The table below lists the distance to the site's neighbours, substitution energy and change in volume per atom of 12 point defects in crystals that contain germanium, calculated with SevenNet-l3i5 in SevenNet.

```
crystal,crystal structure,defect,mean distance to neighbours (Å),substitution energy (eV),change in volume (%)
GeSn2C,Cm,"B-doped, cell of 36 atoms",1.580,-0.2,-3.80
Si3GeO8,C2,"Ga-doped, cell of 24 atoms",1.825,5.4,5.39
Mg2GeSnO6,R3,"Si-doped, cell of 40 atoms",1.851,-2.5,-1.21
Si5GeN8,I-4,"O-doped, cell of 28 atoms",1.899,-0.9,0.90
Si3Ge3N8,P-6,"S-doped, cell of 28 atoms",2.163,2.8,4.60
Si5Ge2,R3m,"As-doped, cell of 42 atoms",2.477,0.4,0.36
Si7Ge,R3,"Al-doped, −1.5% biaxial strain in the (0001) plane, cell of 32 atoms",2.482,0.2,0.18
NiPd2RuGe2,P-4m2,"Fe-doped, cell of 24 atoms",2.497,0.0,-1.36
Si9Ge,R3m,"Bi-doped, cell of 40 atoms",2.647,1.8,1.76
Ge,P6_3/mmc,"Sn-doped, cell of 36 atoms",2.653,0.1,1.24
SiGe,P2_1/m,"Bi-doped, −1.2% biaxial strain in the (001) plane, cell of 32 atoms",2.695,1.1,1.49
Ti2Si3Ge,C222_1,"Al-doped, cell of 24 atoms",2.858,-0.1,0.13
```

The substitution energy and the change in volume per atom broadly follow each other in this table: where one is higher, the other is mostly larger. Against the tendency, the change in volume per atom of Fe-doped NiPd2RuGe2 is smaller than that of O-doped Si5GeN8 (−1.36 % against 0.90 %), even though Fe-doped NiPd2RuGe2 has the higher substitution energy (0.0 eV against −0.9 eV). The tendency also fails for B-doped GeSn2C and Si-doped Mg2GeSnO6. Although the substitution energy of B-doped GeSn2C (−0.2 eV) is higher than that of Si-doped Mg2GeSnO6 (−2.5 eV), the change in volume per atom of B-doped GeSn2C (−3.80 %) is smaller than that of Si-doped Mg2GeSnO6 (−1.21 %). Ga-doped Si3GeO8 has the highest substitution energy in the table, 5.4 eV, and Si-doped Mg2GeSnO6 the lowest, −2.5 eV. The 8 crystals that contain silicon have a mean substitution energy of 1.3 eV, the others one of −0.7 eV. The defects are neutral, and their energies are for atoms exchanged with the pure elements.